The electron affinity, ionisation energy and band gap given below for 12 films with (11-20) faces come from calculations with PBE in GPAW 26.7.0.

| crystal | crystal structure | film | electron affinity (eV) | ionisation energy (eV) | band gap (eV) |
|---|---|---|---|---|---|
| GeSn2C(11-20) | R3m | 7.9 Å | 4.0 | 4.2 | 0.18 |
| ZnSiP2(11-20) | P3m1 | 7.6 Å | 4.6 | 5.2 | 0.53 |
| MnCdTe2(11-20) | R3m | 4.6 Å | 4.1 | 4.8 | 0.67 |
| GaInAs2(11-20) | P3m1 | 10.5 Å | 4.2 | 5.0 | 0.83 |
| Ge(11-20) | R-3 | 7.5 Å, H-capped | 3.7 | 4.7 | 0.98 |
| MgZnO2(11-20) | R-3m | 9.1 Å | 3.8 | 4.9 | 1.09 |
| HgCdTe2(11-20) | P3m1 | 9.4 Å | 4.1 | 5.3 | 1.14 |
| CdZnS2(11-20) | P3m1 | 8.0 Å | 4.1 | 6.2 | 2.12 |
| LiCuCl2(11-20) | P3m1 | 5.8 Å | 2.9 | 5.3 | 2.45 |
| AlN(11-20) | wurtzite | 7.8 Å | 2.9 | 5.6 | 2.69 |
| LiMgH3(11-20) | R3c | 5.0 Å | 2.2 | 5.2 | 2.99 |
| SiC(11-20) | wurtzite | 4.6 Å, H-capped | 1.8 | 5.5 | 3.69 |

Across the table, the ionisation energy ranges from 4.2 eV for GeSn2C(11-20) to 6.2 eV for CdZnS2(11-20). There is a general tendency for the band gap to be larger where the ionisation energy is higher.

A counterexample is ZnSiP2(11-20), whose ionisation energy (5.2 eV) is higher than that of Ge(11-20) (4.7 eV) but whose band gap (0.53 eV) is smaller than the value for Ge(11-20) (0.98 eV). CdZnS2(11-20) and LiMgH3(11-20) also go against the tendency: CdZnS2(11-20) has the higher ionisation energy (6.2 eV against 5.2 eV), yet its band gap is smaller than that of LiMgH3(11-20) (2.12 eV against 2.99 eV).